## Computed values: volume per atom and density of crystals that contain aluminium

The table lists 14 crystals that contain aluminium with their volume per atom and density. All values were calculated with PET-OMAD-S in UPET 0.3.1.

```
crystal      structure  volume per atom (Å³)  density (g/cm³)
Al2B2PN3          Pmm2                  9.54              3.2
ScAl2InO6           R3                  9.98              5.2
HfNbAlN3          P3m1                 10.18              9.3
MgAlNi6C2       P4/mmm                 10.57              6.7
Al5GaN6           P31m                 10.62              3.8
AlCu2           I4/mmm                 12.23              7.0
AlGaNiRu          P4mm                 12.58              8.5
TiTaNb2Al8          Cm                 15.78              5.5
AlGaSbN           P3m1                 17.54              5.5
AlGaSbN          P-6m2                 20.33              4.7
LaAl2         I4_1/amd                 21.55              5.0
Al2Ga2Sb3N       P-4m2                 23.42              5.1
Al3In3As2P4         Cm                 23.67              4.1
Al3InAs4         I-42m                 24.08              4.3
```

The largest volume per atom belongs to Al3InAs4, with 24.08 Å³. The smallest volume per atom belongs to Al2B2PN3, with 9.54 Å³. There is no clear link between volume per atom and density in this table. To find the density, divide the mean atomic mass (in u) by the volume per atom (in Å³). Then multiply by 1.6605 for g/cm³. The mean volume per atom is 20.43 Å³ for the 3 crystals that contain antimony, and 14.62 Å³ for the rest. MgAlNi6C2 has a volume per atom of 10.57 Å³, and Al5GaN6 one of 10.62 Å³. That is nearly the same. Yet the density is 6.7 g/cm³ for MgAlNi6C2 and 3.8 g/cm³ for Al5GaN6.